The following table reports calculated values of the bulk modulus, elastic constant C11, density and Young's modulus for 8 crystals that contain magnesium, obtained at the SevenNet-l3i5+D3(BJ) level in SevenNet.

| crystal | bulk modulus (GPa) | C11 (GPa) | density (g/cm³) | Young's modulus (GPa) |
|---|---|---|---|---|
| Mg2TiSiO6 (R3) | 188 | 363 | 3.8 | 239.34 |
| Mg2GeSnO6 (R3) | 177 | 316 | 5.3 | 241.97 |
| MgCdGe2O6 (R3) | 162 | 310 | 5.9 | 182.87 |
| MgCd4O5 (R3m) | 105 | 133 | 5.8 | 53.59 |
| Mg4Al6SO12 (I-43m) | 98 | 136 | 2.5 | 105.48 |
| MgZn3HgS5 (R3m) | 68 | 96 | 4.5 | 57.39 |
| BaMgTeSe (R3m) | 44 | 67 | 5.1 | 47.89 |
| CaMg2Bi2 (P-3m1) | 40 | 60 | 5.7 | 39.93 |

The highest density in the set belongs to MgCdGe2O6 (5.9 g/cm³), and the lowest to Mg4Al6SO12 (2.5 g/cm³). Within this table, the density and the Young's modulus show no clear relation to each other. MgCdGe2O6 and MgCd4O5 have nearly the same density, 5.9 g/cm³ and 5.8 g/cm³, but clearly different Young's moduli, 182.87 GPa and 53.59 GPa.